# Computed outward shift of the neighbours and defect formation energy for copper vacancies

This brief records the outward shift of the neighbours and defect formation energy calculated for 6 copper vacancies. All values came from r2SCAN+D3(BJ) calculations run in the unnamed plane-wave code.

| crystal | crystal structure | defect | mean outward shift of neighbours (Å) | defect formation energy (eV) |
|---|---|---|---|---|
| LaCu7O12 | Im-3 | Cu vacancy (6-fold site), cell of 39 atoms | 0.1 | 4.08 |
| Ga4InCu3O8 | Pmm2 | Cu vacancy (site 1 of 3), cell of 31 atoms | 0.1 | 1.24 |
| In4CuAg | I422 | Cu vacancy, cell of 23 atoms | 0.0 | 0.29 |
| ThCu2Si2 | I4/mmm | Cu vacancy, cell of 24 atoms | -0.1 | 1.05 |
| CuTe | Pmmn | Cu vacancy, cell of 31 atoms | -0.1 | 0.24 |
| Cu2O | Pn-3m | Cu vacancy, cell of 23 atoms | -0.2 | -0.01 |

Where the defect formation energy was higher, the outward shift of the neighbours was usually larger too. The Cu vacancy in ThCu2Si2 and the Cu vacancy in In4CuAg went against this tendency. The Cu vacancy in ThCu2Si2 had the higher defect formation energy (1.05 eV against 0.29 eV), yet its outward shift of the neighbours (-0.1 Å) was smaller than that of the Cu vacancy in In4CuAg (0.0 Å). The highest defect formation energy in the table belonged to the Cu vacancy in LaCu7O12 (4.08 eV), the lowest to the Cu vacancy in Cu2O (-0.01 eV).